Crystals of two elements, with calculated bulk modulus, elastic constant C44, transverse speed of sound and maximum zone-centre phonon frequency without LO shift

The data cover 16 crystals of two elements. Their bulk modulus, elastic constant C44, transverse speed of sound and maximum zone-centre phonon frequency without LO shift were computed in SevenNet 0.13.0 at the SevenNet-0 level.

| crystal | structure | bulk modulus (GPa) | C44 (GPa) | transverse speed of sound (km/s) | max. phonon at Γ, no LO shift (cm⁻¹) |
|---|---|---|---|---|---|
| Na2Zn | I4/mcm | 20 | 7.8 | 1.851 | 172.1 |
| Nb2S5 | I4/mmm | 68 | 8.7 | 2.916 | 489.1 |
| In3Cu5 | P-6m2 | 97 | 10.7 | 1.326 | 210.9 |
| Hf5Cd | P-62m | 95 | 11.6 | 0.706 | 102.3 |
| Ag5Au4 | I4/mmm | 108 | 14.2 | 0.971 | 120.4 |
| KSn2 | cubic Laves | 31 | 14.4 | 1.526 | 94.2 |
| InSb | zinc blende | 38 | 15.2 | 1.537 | 153.2 |
| Al5Ag2 | R-3m | 86 | 22.4 | 2.075 | 290.4 |
| Co5Cu | P-6m2 | 203 | 29.9 | 2.373 | 295.2 |
| HfRu | CsCl type | 202 | 30.6 | 1.419 | 72.4 |
| NiSi2 | fluorite | 149 | 30.9 | 2.177 | 308.1 |
| CoMo2 | I4/mcm | 230 | 35.0 | 1.947 | 254.8 |
| Co5Cu3 | R-3m | 157 | 40.8 | 2.396 | 264.3 |
| CoCu8 | I4/mmm | 141 | 48.4 | 2.027 | 208.6 |
| Y2O3 | R-3c | 138 | 62.3 | 3.421 | 556.9 |
| TiB2 | P6/mmm | 257 | 151.0 | 5.557 | 788.2 |

The elastic constant C44 and the bulk modulus tend to rise together. Where the elastic constant C44 is higher, the bulk modulus is mostly higher too. Against the trend, the bulk modulus of Y2O3 is lower than that of Co5Cu, at 138 GPa against 203 GPa. This holds although the elastic constant C44 of Y2O3 is higher, at 62.3 GPa against 29.9 GPa.